Calculated values of maximum atomic spin moments for 8 crystals of space group R3m are collected in the table. The calculations used PBE in VASP 6.6.1. All structures come from an earlier relaxation with PBEsol, a different method. Only the formula is needed for the mean atomic mass, so this column is not a calculated result.

\begin{tabular}{lrr}
\hline
crystal & max. spin moment of an atom (μB) & mean atomic mass (u) \\
\hline
TiTaCo8Cu2 & 1.0 & 68.95 \\
BiFeO3 & 2.7 & 62.56 \\
KTiSe2 & 0.8 & 61.23 \\
KVS2 & 1.9 & 38.54 \\
Nb2Co7Mo4 & 0.7 & 75.55 \\
KVTe2 & 2.1 & 86.31 \\
KVSe2 & 1.9 & 62.00 \\
CdCoTe2 & 1.5 & 106.64 \\
\hline
\end{tabular}

In this table the maximum atomic spin moment and the mean atomic mass show no clear relation. At the top of the range, BiFeO3 reaches a maximum atomic spin moment of 2.7 μB. At the bottom stands Nb2Co7Mo4 with 0.7 μB.